## Volume per atom and band gap calculated for crystals of space group Amm2 that contain selenium

The following table contains volume per atom and band gap for 9 crystals of space group Amm2 that contain selenium. The values were calculated with SIESTA at the LDA level.

```
crystal	volume per atom (Å³)	band gap (eV)
HgSn2PbTe3Se	28.934	0.000
Cd2Hg2TeSeS2	27.337	0.000
Zr2TeSe	21.136	0.000
WMoSe6	23.681	0.000
NbSe2F	25.340	0.000
HgSn3Te3Se	28.584	0.000
Zn2Cd2TeSeS2	24.299	0.684
MgZn3Se2S2	20.959	1.864
Zn4SeS3	19.203	1.944
```

The band gap is mostly smaller where the volume per atom is larger. This tendency is not followed by Zn2Cd2TeSeS2 and Zr2TeSe. Although Zn2Cd2TeSeS2 has the larger volume per atom (24.299 Å³ against 21.136 Å³), its band gap is larger (0.684 eV against 0.000 eV). A calculation with LDA usually yields band gaps that are smaller than measured.